The table lists surface energy and mean nearest-neighbour distance for 7 films with (111) faces, calculated with MACE-MPA-0 in MACE.

```
crystal     crystal structure    film  surface energy (J/m²)  mean nearest-neighbour distance (Å)
K(111)                    bcc  12.1 Å                  0.081                                 4.56
Mg3Cd(111)         Cu3Au type   5.1 Å                  0.529                                 3.15
Au(111)                   fcc  12.0 Å                  0.687                                 2.94
Al3Rh(111)         Cu3Au type   4.4 Å                  0.892                                 2.72
NbRu3(111)         Cu3Au type   9.0 Å                  2.192                                 2.67
Co(111)                   fcc  10.0 Å                  2.259                                 2.44
CoSi2(111)           fluorite  15.3 Å                  1.507                                 2.31
```

Of all entries, K(111) reaches the largest mean nearest-neighbour distance, 4.56 Å, while CoSi2(111) has the smallest mean nearest-neighbour distance, 2.31 Å. In this table, a larger mean nearest-neighbour distance usually comes with a lower surface energy. The tendency fails for NbRu3(111) compared with CoSi2(111). Its mean nearest-neighbour distance is larger (2.67 Å against 2.31 Å), but its surface energy is higher (2.192 J/m² against 1.507 J/m²). Al3Rh(111) and NbRu3(111) have nearly the same mean nearest-neighbour distance (2.72 Å and 2.67 Å) but clearly different surface energies (0.892 J/m² and 2.192 J/m²).